We calculated the band gaps of 6 crystals that contain zinc with LDA, using SIESTA, and collect the results in the table below. Prior to these calculations, the crystal structures were relaxed with HSE06. The mean atomic mass is determined by the composition and is therefore not an outcome of the calculations.

```
crystal                mean atomic mass (u)  band gap (eV)
ZnAlNO (Pmc2_1)                        30.6            2.2
ZnGeO3 (Pnma)                          37.2            2.1
ZnS (wurtzite)                         48.7            2.2
ZnCdCu4Sn2S8 (C2)                      57.9            0.3
Zn2CdSe3 (I2_12_12_1)                  80.0            0.2
ZnTe (wurtzite)                        96.5            1.1
```

A higher mean atomic mass is, for most of the crystals, accompanied by a smaller band gap. Comparing ZnS and ZnGeO3 shows a deviation from this behaviour, since ZnS combines a higher mean atomic mass (48.7 u against 37.2 u) with a band gap that is larger (2.2 eV against 2.1 eV).